# Crystals that contain gallium: basal-plane lattice thermal conductivity at 300 K and maximum zone-centre phonon frequency without LO shift

The table below lists the basal-plane lattice thermal conductivity at 300 K and maximum zone-centre phonon frequency without LO shift of 12 crystals that contain gallium, calculated with r2SCAN in the unnamed code.

```json
[
  {"crystal": "Al2Ga3N5", "structure": "R3m", "basal-plane lattice thermal conductivity at 300 K (W/(m K))": 149.47, "max. phonon at Γ, no LO shift (cm⁻¹)": 831.4},
  {"crystal": "Al2GaIn2N5", "structure": "R3m", "basal-plane lattice thermal conductivity at 300 K (W/(m K))": 79.00, "max. phonon at Γ, no LO shift (cm⁻¹)": 809.1},
  {"crystal": "AlGaInN3", "structure": "P3m1", "basal-plane lattice thermal conductivity at 300 K (W/(m K))": 93.78, "max. phonon at Γ, no LO shift (cm⁻¹)": 775.2},
  {"crystal": "Ga3B2P5", "structure": "R3m", "basal-plane lattice thermal conductivity at 300 K (W/(m K))": 37.04, "max. phonon at Γ, no LO shift (cm⁻¹)": 759.2},
  {"crystal": "Sc4GaN5", "structure": "R-3m", "basal-plane lattice thermal conductivity at 300 K (W/(m K))": 12.31, "max. phonon at Γ, no LO shift (cm⁻¹)": 683.1},
  {"crystal": "Ga2BSbAs2", "structure": "P3m1", "basal-plane lattice thermal conductivity at 300 K (W/(m K))": 45.24, "max. phonon at Γ, no LO shift (cm⁻¹)": 605.3},
  {"crystal": "Al3GaInP5", "structure": "R3m", "basal-plane lattice thermal conductivity at 300 K (W/(m K))": 45.76, "max. phonon at Γ, no LO shift (cm⁻¹)": 469.8},
  {"crystal": "AgGaS2", "structure": "I-42d", "basal-plane lattice thermal conductivity at 300 K (W/(m K))": 1.35, "max. phonon at Γ, no LO shift (cm⁻¹)": 359.0},
  {"crystal": "Al2Ga4Sb3As3", "structure": "P3m1", "basal-plane lattice thermal conductivity at 300 K (W/(m K))": 28.25, "max. phonon at Γ, no LO shift (cm⁻¹)": 341.9},
  {"crystal": "AlGa4Sb5", "structure": "I-4m2", "basal-plane lattice thermal conductivity at 300 K (W/(m K))": 35.10, "max. phonon at Γ, no LO shift (cm⁻¹)": 334.4},
  {"crystal": "Ga4In2Sb3As3", "structure": "P3m1", "basal-plane lattice thermal conductivity at 300 K (W/(m K))": 17.31, "max. phonon at Γ, no LO shift (cm⁻¹)": 254.0},
  {"crystal": "GaCuSe2", "structure": "I-42d", "basal-plane lattice thermal conductivity at 300 K (W/(m K))": 8.16, "max. phonon at Γ, no LO shift (cm⁻¹)": 245.1}
]
```

As a rule, the maximum zone-centre phonon frequency without LO shift tends to be higher where the basal-plane lattice thermal conductivity at 300 K is higher. An example that does not fit is AlGa4Sb5, whose basal-plane lattice thermal conductivity at 300 K (35.10 W/(m K)) is higher than that of Sc4GaN5 (12.31 W/(m K)), although its maximum zone-centre phonon frequency without LO shift (334.4 cm⁻¹) is lower than that of Sc4GaN5 (683.1 cm⁻¹). The highest maximum zone-centre phonon frequency without LO shift belongs to Al2Ga3N5, at 831.4 cm⁻¹. The lowest belongs to GaCuSe2, at 245.1 cm⁻¹. The mean maximum zone-centre phonon frequency without LO shift is 774.7 cm⁻¹ among the 4 crystals that contain nitrogen and 421.1 cm⁻¹ among all others.